**Calculated mean nearest-neighbour distance and Fermi velocity for crystals of two elements**

The table below lists the mean nearest-neighbour distance and Fermi velocity of 12 crystals of two elements, calculated with LDA in Quantum ESPRESSO.

| crystal | mean nearest-neighbour distance (Å) | mean Fermi velocity (×10⁵ m/s) |
|---|---|---|
| Ti2Se (CdI2 type) | 2.543 | 1.91 |
| Ti2N (CdI2 type) | 2.055 | 2.12 |
| CoSi (C2/m) | 2.283 | 2.39 |
| Ti2Cd (I4/mmm) | 2.770 | 2.91 |
| MgSc (CsCl type) | 3.041 | 3.07 |
| TaN (zinc blende) | 2.024 | 4.12 |
| CuO (rock salt) | 2.063 | 4.92 |
| MnAu (CsCl type) | 2.693 | 5.60 |
| ZrP2 (P6/mmm) | 2.512 | 7.04 |
| ReW2 (Fmmm) | 2.682 | 7.06 |
| InNi (CsCl type) | 2.653 | 7.57 |
| BP (NiAs type) | 2.149 | 10.44 |

In terms of mean nearest-neighbour distance, MgSc comes out on top with 3.041 Å, and TaN at the bottom with 2.024 Å. Within this table, mean nearest-neighbour distance cannot be predicted from Fermi velocity in any evident way.